For this report, 12 films that contain indium were studied. Their band gap and surface energy, as calculated with LDA in the unnamed code, are shown in the table.

| crystal | crystal structure | film | band gap (eV) | surface energy (J/m²) |
|---|---|---|---|---|
| Ti2InAg(110) | P4mm | 4.6 Å | 0.000 | 1.4 |
| Al3GaIn2As6(100) | C2/m | 6.8 Å | 0.000 | 0.7 |
| InMo3Se3(0001) | P6_3/m | 11.1 Å | 0.000 | 1.1 |
| Y2ScInN4(11-20) | R-3m | 5.0 Å | 0.290 | 2.6 |
| GaIn3Te4(100) | I-42m | 4.1 Å | 0.315 | 0.3 |
| Al2GaInN4(100) | I-4 | 4.5 Å | 0.768 | 2.5 |
| YSc2In2N5(010) | Imm2 | 9.2 Å | 0.940 | 1.1 |
| InSb(110) | zinc blende | 4.6 Å | 1.000 | 0.4 |
| In2SiS(11-20) | R3m | 4.3 Å | 1.333 | 0.5 |
| ScInCdO4(11-20) | R3m | 6.8 Å | 1.647 | 1.2 |
| InP(10-10) | wurtzite | 3.6 Å | 1.701 | 0.6 |
| ScInO3(0001) | R-3 | 4.7 Å | 2.170 | 1.5 |

Taking only the 3 crystals that contain gallium, the mean band gap comes out as 0.361 eV, compared with 1.009 eV for the remaining ones. Knowing the band gap of a crystal here does not say much about its surface energy.